Table of volume per atom and minimum direct gap, crystals that contain antimony

For 15 crystals that contain antimony, volume per atom and minimum direct gap were calculated with PBE, using the unnamed plane-wave code. The results are tabulated below.

\begin{tabular}{lrrr}
\hline
crystal & structure & volume per atom (Å³) & minimum direct gap (eV) \\
\hline
AlGa2Sb3 & Imm2 & 30.0 & 0.2 \\
Al6Sb3As2P & P31m & 26.2 & 0.3 \\
La2BeSb2S & P-6m2 & 34.9 & 0.5 \\
Al2InSb3 & Imm2 & 32.1 & 0.6 \\
CsAu3SbCl & P3m1 & 35.8 & 0.9 \\
AlBSbP & P3m1 & 19.8 & 1.1 \\
TaSbP4O10 & Pc & 15.4 & 1.7 \\
Ca2GaSbO6 & P4/mmm & 12.3 & 1.7 \\
K4VSbO6 & P3 & 18.0 & 1.8 \\
SbAsO4 & Pnna & 13.2 & 1.9 \\
Mg4Sb2O9 & P-3c1 & 11.2 & 2.8 \\
Ba2VSbO6 & Amm2 & 24.5 & 3.0 \\
Li2NbSbO6 & R3 & 10.7 & 3.1 \\
Y2TaSbO8 & Cm & 13.5 & 3.6 \\
Li7SbO6 & R3 & 9.5 & 3.7 \\
\hline
\end{tabular}

Volume per atom is largest for CsAu3SbCl, at 35.8 Å³, and smallest for Li7SbO6, at 9.5 Å³. The table shows volume per atom falling as minimum direct gap rises. Crystals with a larger minimum direct gap mostly have a smaller volume per atom. Ba2VSbO6 and Ca2GaSbO6 break the pattern. Minimum direct gap: 3.0 eV for Ba2VSbO6, 1.7 eV for Ca2GaSbO6. Volume per atom: 24.5 Å³ for Ba2VSbO6, 12.3 Å³ for Ca2GaSbO6, so the volume per atom of Ba2VSbO6 is larger. The same break in the trend shows for CsAu3SbCl and AlGa2Sb3. The minimum direct gap of CsAu3SbCl is larger, 0.9 eV against 0.2 eV, while its volume per atom (35.8 Å³) is larger than that of AlGa2Sb3 (30.0 Å³). Averaged over the 9 crystals that contain oxygen, volume per atom is 14.3 Å³. Over the remaining crystals it is 29.8 Å³.